Table of films that contain carbon with density of states near the Fermi level and work function

11 films that contain carbon, each with its density of states near the Fermi level and work function. The numbers come from my LDA calculations in CP2K. Before computing the values, I relaxed the structures with PBEsol.

```
crystal        crystal structure   film  DOS within 0.2 eV of the Fermi level (states/eV per atom)  work function (eV)
SnC(11-20)                  P3m1  7.1 Å                                                      0.162                4.52
Si7C(11-20)                  R3m  7.3 Å                                                      0.233                5.01
Si3Ge2C(100)               I-4m2  7.2 Å                                                      0.242                4.74
Zr2CN(110)                P4/mmm  6.9 Å                                                      0.268                3.38
Si3C(11-20)                  R3m  8.2 Å                                                      0.288                4.80
SiGe6C(11-20)               P3m1  5.7 Å                                                      0.382                4.69
Ti2VCN2(010)                Immm  4.2 Å                                                      0.493                3.47
Y2MgC2(11-20)              P-6m2  3.7 Å                                                      0.534                3.21
CrMoCN(11-20)               P3m1  7.0 Å                                                      0.539                4.54
Si4GeC(010)                   Cm  5.4 Å                                                      0.553                5.10
V2C(010)                    Pbcn  8.5 Å                                                      0.816                3.89
```

The work function does not track the density of states near the Fermi level here, as far as I can see. The density of states near the Fermi level ranges from 0.162 states/eV per atom for SnC(11-20) to 0.816 states/eV per atom for V2C(010).